## Maximum atomic spin moment and formation energy of crystals that contain palladium

Below are 9 crystals that contain palladium. Their maximum atomic spin moment and formation energy come from calculations with PBEsol in VASP. The mean atomic mass follows from the formula alone. It is not a result of the calculations.

```json
[
  {"crystal": "EuZnCdPd", "structure": "F-43m", "mean atomic mass (u)": 109, "max. spin moment of an atom (μB)": 6.5, "formation energy (eV/atom)": -0.37},
  {"crystal": "Mn5Co4Pd", "structure": "P4/mmm", "mean atomic mass (u)": 62, "max. spin moment of an atom (μB)": 3.4, "formation energy (eV/atom)": 0.02},
  {"crystal": "FePd2Ir", "structure": "Heusler", "mean atomic mass (u)": 115, "max. spin moment of an atom (μB)": 3.1, "formation energy (eV/atom)": 0.31},
  {"crystal": "Fe2CoPd", "structure": "Pmma", "mean atomic mass (u)": 69, "max. spin moment of an atom (μB)": 2.8, "formation energy (eV/atom)": 0.01},
  {"crystal": "FePdSn3Pb", "structure": "C2", "mean atomic mass (u)": 121, "max. spin moment of an atom (μB)": 1.9, "formation energy (eV/atom)": -0.12},
  {"crystal": "Co2Ni2PdPt", "structure": "P3m1", "mean atomic mass (u)": 89, "max. spin moment of an atom (μB)": 1.8, "formation energy (eV/atom)": 0.05},
  {"crystal": "Co11Pd3", "structure": "P3m1", "mean atomic mass (u)": 69, "max. spin moment of an atom (μB)": 1.7, "formation energy (eV/atom)": 0.08},
  {"crystal": "Co3Pd3Mo2", "structure": "Pmmm", "mean atomic mass (u)": 86, "max. spin moment of an atom (μB)": 0.6, "formation energy (eV/atom)": 0.10},
  {"crystal": "CeMgPd", "structure": "P-62m", "mean atomic mass (u)": 90, "max. spin moment of an atom (μB)": 0.6, "formation energy (eV/atom)": -0.48}
]
```

Of all the crystals, FePd2Ir has the highest formation energy (0.31 eV/atom). CeMgPd has the lowest formation energy (-0.48 eV/atom). For these crystals, the mean atomic mass does not follow the formation energy in any clear way. The mean formation energy is 0.05 eV/atom for the 5 crystals that contain cobalt. It is -0.16 eV/atom for the other crystals. These results say nothing about whether the crystals can be made. Some of them exist only on paper.